The values in the table below are the lattice parameter a, formation energy and density of 10 crystals of space group P3m1 that contain nitrogen, calculated with rev-vdW-DF2 using VASP.

| crystal | a (Å) | formation energy (eV/atom) | density (g/cm³) |
|---|---|---|---|
| ZrPbAsN | 3.47 | -0.523 | 7.19 |
| Ga2In2SbN3 | 3.29 | -0.132 | 6.40 |
| GaB3Sb2N2 | 3.02 | 0.295 | 6.11 |
| InAlN2 | 3.24 | -0.493 | 5.75 |
| InB2PN2 | 2.67 | -0.474 | 5.26 |
| AlB3Sb2N2 | 2.77 | 0.262 | 4.71 |
| GaB2PN2 | 2.59 | -0.670 | 4.38 |
| MgGeN2 | 3.23 | -0.518 | 4.27 |
| AlGa2B3N6 | 2.64 | -0.347 | 3.92 |
| AlB2PN2 | 2.60 | -0.718 | 3.23 |

No crystal in the table has a density above that of ZrPbAsN, which is 7.19 g/cm³, or below that of AlB2PN2, which is 3.23 g/cm³. The density follows the lattice parameter a fairly well, in the sense that crystals whose lattice parameter a is larger mostly have a higher density too. An example that does not follow the pattern is MgGeN2, whose lattice parameter a of 3.23 Å exceeds the 2.67 Å of InB2PN2, while the density of MgGeN2 (4.27 g/cm³) is lower than that of InB2PN2 (5.26 g/cm³). Take AlB2PN2 3.23 g/cm³, GaB2PN2 4.38 g/cm³, InB2PN2 5.26 g/cm³, where one element moves down its group and the rest stay the same. The density goes up at every step.